# Crystals of two elements, with calculated shear modulus and maximum zone-centre phonon frequency without LO shift

This table gives the shear modulus and maximum zone-centre phonon frequency without LO shift of 13 crystals of two elements. The values come from PET-OMat-S calculations run in UPET.

```
crystal,shear modulus (GPa),"max. phonon at Γ, no LO shift (cm⁻¹)"
HfCo2 (cubic Laves),72,308.45
BiO2 (C2/c),34,623.81
Li3P (P6_3/mmc),35,478.74
Mn7Co (Im-3m),34,287.68
CeMg (CsCl type),19,216.61
Mn3Ge (Cu3Au type),69,306.33
Mo3Te (Fm-3m),25,181.94
PdIr4 (C2/m),158,200.30
Fe5Ni3 (C2),54,307.19
ScBi (rock salt),26,175.83
W5Ge3 (P6_3/mcm),59,300.88
WMo (Cmmm),129,240.10
CoNi2 (C2/m),97,287.58
```

The highest shear modulus in the table belongs to PdIr4, at 158 GPa. The lowest belongs to CeMg, at 19 GPa. In this table, the shear modulus does not follow the maximum zone-centre phonon frequency without LO shift in any clear way. Mn7Co and CoNi2 agree closely in maximum zone-centre phonon frequency without LO shift, with 287.68 cm⁻¹ and 287.58 cm⁻¹. They differ clearly in shear modulus, with 34 GPa and 97 GPa.